Listed are 15 crystals that contain selenium together with their Young's modulus and bulk modulus. The values were calculated in the unnamed code with rVV10. The column giving the mean atomic mass follows from the formula and therefore carries no computational uncertainty.

\begin{tabular}{lrrrr}
\hline
crystal & structure & Young's modulus (GPa) & mean atomic mass (u) & bulk modulus (GPa) \\
\hline
GeSnPb6Se8 & Cm & 34.4 & 129 & 26.7 \\
Ga2Se5 & C2/m & 35.6 & 76 & 24.2 \\
GePbSe2 & R3m & 38.9 & 109 & 28.7 \\
MgAsSe3 & R-3 & 41.1 & 67 & 28.9 \\
TiSn2TeSeS4 & Cm & 42.0 & 69 & 31.0 \\
ZnSiSe3 & R-3 & 44.3 & 66 & 42.6 \\
Ga2SeS & Cm & 47.6 & 63 & 33.0 \\
Cr2SiGeSe6 & R3 & 50.6 & 68 & 37.9 \\
MoSe3 & Cmcm & 51.8 & 83 & 35.4 \\
ZrSe2 & CdI2 type & 55.9 & 83 & 35.5 \\
TaSe2 & P6\_3/mmc & 57.6 & 113 & 47.1 \\
Sb2Se2S & R-3m & 58.5 & 87 & 39.9 \\
Ge2Sb2Se5 & P-3m1 & 67.4 & 87 & 42.8 \\
Ni2PtSe6 & R-3 & 71.3 & 87 & 59.9 \\
PtSeS & Cm & 81.8 & 102 & 52.5 \\
\hline
\end{tabular}

For most pairs of crystals in the table, the one with the higher Young's modulus also has the higher bulk modulus. An exception is MoSe3 compared with ZnSiSe3: its Young's modulus is higher, 51.8 GPa against 44.3 GPa, yet its bulk modulus, 35.4 GPa, is lower than the 42.6 GPa of ZnSiSe3. Among the crystals listed, PtSeS has the highest Young's modulus, at 81.8 GPa, and GeSnPb6Se8 the lowest, at 34.4 GPa.